Crystals that contain silicon and their density of states near the Fermi level, density and mean nearest-neighbour distance

For 10 crystals that contain silicon, density of states near the Fermi level, density and mean nearest-neighbour distance were calculated with GPAW 26.7.0 at the LDA level, and the results are collected below. As for the mean atomic mass, it is given by the formula rather than computed.

| crystal | DOS within 0.2 eV of the Fermi level (states/eV per atom) | density (g/cm³) | mean nearest-neighbour distance (Å) | mean atomic mass (u) |
|---|---|---|---|---|
| BaAl2Si2 (I4/mmm) | 0.3 | 3.93 | 2.7030 | 49.5 |
| TaWSi2Ge2 (Amm2) | 0.3 | 10.92 | 2.6528 | 94.4 |
| HfTaSi4 (F222) | 0.2 | 8.87 | 2.5602 | 78.6 |
| LuPd2Si2 (I4/mmm) | 0.5 | 9.30 | 2.4785 | 88.8 |
| LaNi2Si2 (I4/mmm) | 0.8 | 6.68 | 2.4658 | 62.5 |
| Fe3Si (Cu3Au type) | 1.4 | 7.82 | 2.4488 | 48.9 |
| YCo2Si2 (I4/mmm) | 0.6 | 6.28 | 2.3770 | 52.6 |
| Ni2AuPtSi2 (P3m1) | 0.4 | 11.63 | 2.3028 | 94.3 |
| HfSiO (P4/nmm) | 0.2 | 9.89 | 2.1961 | 74.2 |
| Si7C (P-43m) | 0.1 | 2.56 | 2.1104 | 26.1 |

With some exceptions, the crystals whose density is higher also show a higher mean atomic mass. For Fe3Si and YCo2Si2, things go the other way: Fe3Si leads in density with 7.82 g/cm³ against 6.28 g/cm³, but its mean atomic mass is lower, at 48.9 u compared with 52.6 u. The lower density of YCo2Si2 compared with Fe3Si comes from the volume per atom, 13.901 Å³ against 10.384 Å³. That outweighs the heavier atoms of YCo2Si2, since density is mean atomic mass divided by volume per atom. For density, the range runs from 2.56 g/cm³ for Si7C up to 11.63 g/cm³ for Ni2AuPtSi2.